### Worked example: minimum direct gaps of crystals that contain gallium

This exercise uses 14 crystals that contain gallium. Their minimum direct gaps come from calculations with LDA in GPAW 26.7.0. Structure relaxation was done earlier, with r2SCAN+D3(BJ). The mean atomic mass was worked out from the formula. It is not a result of the calculations.

```
crystal	minimum direct gap (eV)	mean atomic mass (u)
GaIn3Se4 (P3m1)	0.2	91.26
GaIn5Se6 (Cm)	0.2	93.14
GaInSe2 (P-3m1)	0.3	85.62
Ga2TeSe (P3m1)	0.4	86.50
Ga2TeSe (R3m)	0.5	86.50
GaTe (R3m)	0.5	98.66
Ga3SbTe4Se2 (Pm)	0.5	99.93
Ga5InSe6 (Cm)	0.6	78.11
GaSe (P-6m2)	0.8	74.35
Ga2SeS (R3m)	1.1	62.62
GaInO3 (Cmc2_1)	1.6	46.51
GaSeBr7 (Pc)	2.1	78.67
GaB3N4 (Imm2)	2.1	19.77
GaB5N6 (P-62m)	3.7	17.32
```

The mean atomic mass and the minimum direct gap mostly move in opposite ways. A crystal with a higher mean atomic mass usually has a smaller minimum direct gap. The trend fails for GaTe and GaInSe2. Their mean atomic mass values are 98.66 u and 85.62 u. Their minimum direct gap values are 0.5 eV and 0.3 eV. The minimum direct gap of GaTe is larger, although its mean atomic mass is higher. A similar mean atomic mass does not mean a similar minimum direct gap. Ga5InSe6 and GaSeBr7 show this. Their mean atomic mass values are 78.11 u and 78.67 u. Their minimum direct gap values are 0.6 eV and 2.1 eV. On average, the minimum direct gap is 0.7 eV for the crystals that contain selenium, of which there are 10. It is 2.0 eV for the rest.